Here we give the lattice parameter c, lattice parameter b, Poisson's ratio and entropy at 298 K of 6 crystals of space group Cmc2_1 that contain oxygen. The values come from PET-OMAD-S calculations in UPET 0.3.1.

```
crystal,c (Å),b (Å),Poisson's ratio,entropy at 298 K (J/(K·mol of atoms))
Li2SiO3,4.673,5.3750,0.23,13
Si2N2O,4.868,5.5226,0.20,11
Al2O3,4.944,5.5527,0.30,14
Cu2SiO3,5.018,5.2218,0.36,23
Si2P2O,5.830,6.2300,0.09,19
Si2As2O,6.015,6.2803,0.12,25
```

Crystals with a higher Poisson's ratio mostly have a smaller lattice parameter b. There are exceptions. Among the departures from this tendency is Al2O3. Its Poisson's ratio of 0.30 exceeds the 0.23 of Li2SiO3, whereas its lattice parameter b (5.5527 Å) is larger than the 5.3750 Å found for Li2SiO3. Of all crystals here, Cu2SiO3 has the highest Poisson's ratio. Its value is 0.36. The lowest Poisson's ratio belongs to Si2P2O, with 0.09.